**Net spin moments per atom in crystals of space group P-3m1**

Here we compare net spin moments per atom for 12 crystals of space group P-3m1. The values come from calculations with HSE03, run in VASP. Before these calculations, the crystal structures had been relaxed with another method, PBEsol. The mean atomic mass is not a calculated result. It follows from the formula.

| crystal | mean atomic mass (u) | net moment per atom (μB) |
|---|---|---|
| Gd2O3 | 72.5 | 2.80 |
| NaCrS2 | 34.8 | 0.75 |
| Li2MnF6 | 20.3 | 0.33 |
| CrAuTe2 | 126.0 | 0.79 |
| CrAgTe2 | 103.8 | 0.76 |
| CrCuTe2 | 92.7 | 0.77 |
| Gd2SeO2 | 85.1 | 2.80 |
| Pr2O3 | 66.0 | 0.80 |
| CsVMo2O8 | 42.0 | 0.17 |
| Gd2SO2 | 75.7 | 2.80 |
| LiCrTe2 | 78.5 | 0.75 |
| Li2MnO2 | 20.2 | 1.00 |

In this table, net spin moment per atom and mean atomic mass show no clear relation. Replace one element by the next one down its group: CrCuTe2 0.77 μB, CrAgTe2 0.76 μB, CrAuTe2 0.79 μB. The net spin moment per atom follows no single direction. Split the table in two. The 3 crystals that contain gadolinium average 2.80 μB in net spin moment per atom, the others 0.68 μB.